# Outward shift of the neighbours and density of states near the Fermi level of point defects in crystals that contain boron

For 12 point defects in crystals that contain boron, the outward shift of the neighbours and density of states near the Fermi level were calculated with r2SCAN using the unnamed plane-wave code, and the results are collected in the table below.

| crystal | crystal structure | defect | mean outward shift of neighbours (Å) | DOS within 0.4 eV of the Fermi level (states/eV per atom) |
|---|---|---|---|---|
| YScCo4B4 | P4/mmm | Y-on-Co antisite, cell of 40 atoms | 0.360 | 0.454 |
| Nb6BC3 | Amm2 | B-on-C antisite (next to 1 C and 8 Nb), cell of 30 atoms | -0.015 | 0.366 |
| ThTiB4 | Cmmm | Ti vacancy, cell of 23 atoms | 0.037 | 0.315 |
| MoB2 | P6_3/mmc | B vacancy (site 3 of 3), cell of 47 atoms | -0.068 | 0.284 |
| Hf4BN3 | Pm-3m | N vacancy, cell of 31 atoms | 0.068 | 0.259 |
| NbB2 | P6/mmm | Nb vacancy, cell of 23 atoms | -0.044 | 0.241 |
| Ta3B4 | Immm | B vacancy (3-fold site), cell of 34 atoms | 0.009 | 0.225 |
| TiNbB4 | P6/mmm | B vacancy, cell of 53 atoms | 0.018 | 0.215 |
| TiB2 | P6/mmm | Ti vacancy, cell of 23 atoms | -0.001 | 0.177 |
| GaBSb2 | P3m1 | Ga vacancy (site 2 of 2), cell of 31 atoms | -0.303 | 0.144 |
| Lu2AlGaB8 | Amm2 | Lu vacancy, cell of 23 atoms | -0.017 | 0.139 |
| AlB2AsP2 | Cm | P vacancy (3-fold site), +3% biaxial strain in the (10-10) plane, cell of 23 atoms | 0.859 | 0.127 |

No clear relationship between the outward shift of the neighbours and the density of states near the Fermi level emerges from this table.